This table summarises the density and mean nearest-neighbour distance of 15 crystals of space group Pc. The values are not measured but were calculated with PET-OMat-S in UPET. Unlike the other quantities, the mean atomic mass is not calculated but derived from the chemical formula.

| crystal | density (g/cm³) | mean atomic mass (u) | mean nearest-neighbour distance (Å) |
|---|---|---|---|
| TaNbSbAs | 9.917 | 118 | 2.6854 |
| La2ZnPd2Sn | 7.774 | 112 | 2.7449 |
| Ag4TeSe | 7.903 | 106 | 2.7695 |
| La2ZnCu2Sn | 7.038 | 98 | 2.6765 |
| CsRbBr8 | 3.436 | 86 | 2.7587 |
| Zn3Cd3Te2Se2S2 | 5.138 | 84 | 2.4985 |
| ZrHf2BCN | 10.410 | 81 | 2.3029 |
| Al3Ga3Sb4As2 | 4.588 | 77 | 2.5860 |
| Nb2AsP | 7.113 | 73 | 2.5775 |
| ZrHfS4 | 5.481 | 66 | 2.5377 |
| HfZn2SnN4 | 7.266 | 60 | 2.0677 |
| AlBSbAs | 4.590 | 59 | 2.2717 |
| AlGaAsP | 3.789 | 51 | 2.4081 |
| Zn2SiSnN4 | 5.691 | 42 | 1.8747 |
| MgZn3O4 | 4.777 | 36 | 1.9939 |

Crystals with a higher mean atomic mass tend, on the whole, to have a larger mean nearest-neighbour distance as well. One departure concerns ZrHf2BCN and ZrHfS4. With a mean atomic mass of 81 u, ZrHf2BCN exceeds ZrHfS4 (66 u), while its mean nearest-neighbour distance, at 2.3029 Å, is smaller than that of ZrHfS4, at 2.5377 Å. Ag4TeSe stands at the upper end of the range, with a mean nearest-neighbour distance of 2.7695 Å, and Zn2SiSnN4 at the lower end, with 1.8747 Å.